Volumes per atom of crystals of two elements

Collected here are 13 crystals of two elements together with their volumes per atom, as calculated in the unnamed plane-wave code with PBEsol+D3(BJ). The mean atomic mass in the table is not a result of the calculations but follows directly from the formula.

| crystal | volume per atom (Å³) | mean atomic mass (u) |
|---|---|---|
| AgBr (rock salt) | 21.9 | 93.89 |
| BP (zinc blende) | 11.3 | 20.89 |
| NaBi (P4/mmm) | 25.9 | 115.98 |
| SnSe2 (CdI2 type) | 23.9 | 92.22 |
| LuH2 (fluorite) | 9.8 | 59.00 |
| Al2O3 (P-6m2) | 10.1 | 20.39 |
| HfO2 (P4_2/mnm) | 12.3 | 70.16 |
| SnO (P4/nmm) | 17.5 | 67.35 |
| SnTe (rock salt) | 29.7 | 123.16 |
| Mn3Si (Fm-3m) | 10.5 | 48.22 |
| ScAs (rock salt) | 19.0 | 59.94 |
| VH (rock salt) | 7.1 | 25.98 |
| Ga3Sb (I4/mmm) | 19.6 | 82.73 |

The volume per atom ranges from 7.1 Å³ for VH up to 29.7 Å³ for SnTe. On the whole, the volume per atom is larger where the mean atomic mass is higher, although the rule is not strict.

Not every pair fits, however. Compared with BP, LuH2 has the higher mean atomic mass, 59.00 u against 20.89 u, and still its volume per atom of 9.8 Å³ is smaller than the 11.3 Å³ of BP. The mean volume per atom is 23.7 Å³ for the 3 crystals that contain tin and 14.8 Å³ for those that do not. Although the mean atomic mass of LuH2 (59.00 u) is close to that of ScAs (59.94 u), their volumes per atom differ clearly: 9.8 Å³ against 19.0 Å³.